Band gaps for a set of crystals that contain aluminium

Calculations with LDA (VWN) in FLEUR MaX-R8.1 were carried out for 15 crystals that contain aluminium. The table gives the resulting band gaps. The crystal structures were relaxed beforehand with PBEsol. Unlike the other columns, the mean atomic mass is not obtained from the calculations but from the composition.

| crystal | band gap (eV) | mean atomic mass (u) |
|---|---|---|
| AlH3 (Fd-3m) | 2.76 | 7.50 |
| ScAl5N6 (C2/m) | 2.51 | 21.99 |
| Sc3AlN4 (Pmmm) | 0.16 | 27.23 |
| ScAl2GaN4 (P-42m) | 3.00 | 28.08 |
| ScAl2GaN4 (R3m) | 1.25 | 28.08 |
| Sc4AlGaN6 (C2/m) | 0.59 | 30.05 |
| Al2BAsP2 (I-4m2) | 0.56 | 33.61 |
| TiAl2 (Cmcm) | 0.00 | 33.94 |
| MnAl3 (Cu3Au type) | 0.00 | 33.97 |
| Al5Mo (P6_322) | 0.00 | 38.48 |
| Al2Cu (antifluorite) | 0.00 | 39.17 |
| TiAl2Mo (Amm2) | 0.00 | 49.45 |
| GaAlAs2 (P-4m2) | 0.83 | 61.64 |
| TiAlCoPt (P4mm) | 0.00 | 82.22 |
| AlIr (CsCl type) | 0.00 | 109.60 |

Of the crystals in the table, 5 contain scandium. Their mean band gap is 1.50 eV, while that of the other crystals is 0.41 eV. On the whole, the band gap is smaller where the mean atomic mass is higher, though the tendency is not strict. The tendency does not hold for GaAlAs2 and TiAl2. Although the mean atomic mass of GaAlAs2 is higher (61.64 u, compared with 33.94 u), its band gap of 0.83 eV is larger than the 0.00 eV of TiAl2.